For 10 crystals that contain gallium, I give the densities below. These are calculated values, obtained with PBE as implemented in VASP. I took the mean atomic mass from the formula, not from the calculations.

\begin{tabular}{lrrr}
\hline
crystal & structure & mean atomic mass (u) & density (g/cm³) \\
\hline
GaBiSe3 & cubic perovskite & 103.1 & 6.8 \\
GaIn2As3 & I4/mmm & 87.4 & 5.5 \\
Ga4Sb3P & P-43m & 84.4 & 5.1 \\
Ga2SnO3 & I4/mmm & 51.0 & 4.9 \\
Ga3As4Se & P3m1 & 73.5 & 4.8 \\
GaC4 & Pm-3m & 23.6 & 4.6 \\
Al2GaAs3 & Cm & 58.1 & 4.1 \\
GaP2 & fluorite & 43.9 & 4.0 \\
Ga2S & antifluorite & 57.2 & 3.8 \\
GaSi2 & P6\_3mc & 42.0 & 3.8 \\
\hline
\end{tabular}

Where the mean atomic mass is higher, the density is usually higher too. Compare Ga2S with GaC4: Ga2S has the higher mean atomic mass (57.2 u versus 23.6 u), but a density (3.8 g/cm³) that is lower than that of GaC4 (4.6 g/cm³). Why is Ga2S less dense than GaC4 when its atoms are heavier? Its volume per atom is 25.1 Å³, against 8.4 Å³ for GaC4, and that larger volume is enough to outweigh the higher mass. PBE tends to overestimate volumes slightly. The densities here are correspondingly slightly too low.